Listed here are the outward shift of the neighbours and maximum shift of a host atom of 11 point defects in crystals that contain oxygen. Each value was computed with PBEsol in VASP 6.6.1.

| crystal | crystal structure | defect | mean outward shift of neighbours (Å) | max. shift of a host atom (Å) |
|---|---|---|---|---|
| ZrHf2GeO8 | P2/m | Zr-on-Hf antisite, cell of 24 atoms | 0.017 | 0.021 |
| Li2TaNbO6 | R3 | Nb-on-Ta antisite, cell of 40 atoms | -0.001 | 0.026 |
| Mg5ZnO6 | Cmmm | Mg vacancy (site 2 of 3), cell of 23 atoms | 0.103 | 0.131 |
| PbTiO3 | P4mm | Ti-on-Pb antisite, cell of 30 atoms | -0.053 | 0.132 |
| Hf3NbO8 | Pmm2 | O vacancy (site 4 of 6), cell of 23 atoms | -0.272 | 0.274 |
| MgTaNbO6 | P4_2nm | O vacancy (site 2 of 3), cell of 35 atoms | 0.246 | 0.300 |
| Li4SO3 | P3m1 | Li vacancy (site 4 of 4), cell of 31 atoms | 0.041 | 0.347 |
| BaSr4O5 | Immm | O vacancy (site 1 of 3), cell of 29 atoms | 0.088 | 0.103 |
| SiGe2SnO8 | C2/m | Si-on-Ge antisite, cell of 36 atoms | -0.075 | 0.090 |
| TiIrO4 | Cmmm | Ti-on-Ir antisite, cell of 24 atoms | -0.017 | 0.056 |
| ScTaO4 | Cmmm | Sc-on-Ta antisite, −1.6% biaxial strain in the (001) plane, cell of 24 atoms | 0.089 | 0.113 |

In this table, the outward shift of the neighbours does not clearly track the maximum shift of a host atom. The maximum shift of a host atom is largest for the Li vacancy in Li4SO3 (0.347 Å) and smallest for the Zr-on-Hf antisite in ZrHf2GeO8 (0.021 Å).